## Table of formation energy, density and volume per atom: crystals of space group P-3m1

GPAW 26.7.0 calculations with LDA gave the formation energy, density and volume per atom of the 19 crystals of space group P-3m1 set out in the table.

| crystal | formation energy (eV/atom) | density (g/cm³) | volume per atom (Å³) |
|---|---|---|---|
| MnFe3Co2 | 0.0976 | 8.968 | 10.50 |
| Sc2InN3 | -1.5160 | 6.063 | 11.26 |
| AlP2N3 | -0.1746 | 3.094 | 11.71 |
| Al3Ni2Rh | -0.7859 | 6.934 | 12.02 |
| Al3NiRh2 | -0.9037 | 7.625 | 12.54 |
| LiMg2Ag3 | -0.2540 | 6.480 | 16.19 |
| ZnHgPt2Si4 | -0.1844 | 9.301 | 17.15 |
| Al2PdGe2 | -0.1414 | 5.850 | 17.35 |
| NbWS4 | -1.1332 | 6.376 | 17.58 |
| NaCu2Au2P4 | -0.0031 | 6.705 | 18.38 |
| Ga2Ge2Se5 | -0.3597 | 6.045 | 20.74 |
| SiGe | 0.0268 | 3.998 | 20.91 |
| Bi2SbS3 | -0.2110 | 7.708 | 22.83 |
| BaCd2P2 | -0.6209 | 5.874 | 23.98 |
| Ga4TeSe3 | -0.4697 | 5.376 | 24.84 |
| Bi2SbSe3 | -0.1607 | 8.379 | 25.65 |
| Ba2SnS3 | -1.6099 | 4.750 | 28.52 |
| BaPb2P2 | -0.4895 | 7.023 | 29.02 |
| Bi2SbTe3 | -0.0489 | 8.399 | 30.40 |

No obvious pattern links the density of these crystals to their formation energy. In the series Bi2SbS3 -0.2110 eV/atom, Bi2SbSe3 -0.1607 eV/atom, Bi2SbTe3 -0.0489 eV/atom, only one element is swapped for the next one down its group, and the formation energy increases at every step.

Taking only the 3 crystals that contain sulfur gives a mean formation energy of -0.9847 eV/atom. The rest of the table gives -0.3743 eV/atom. Of the crystals listed, MnFe3Co2 has the highest formation energy, at 0.0976 eV/atom, whilst Ba2SnS3 has the lowest, at -1.6099 eV/atom.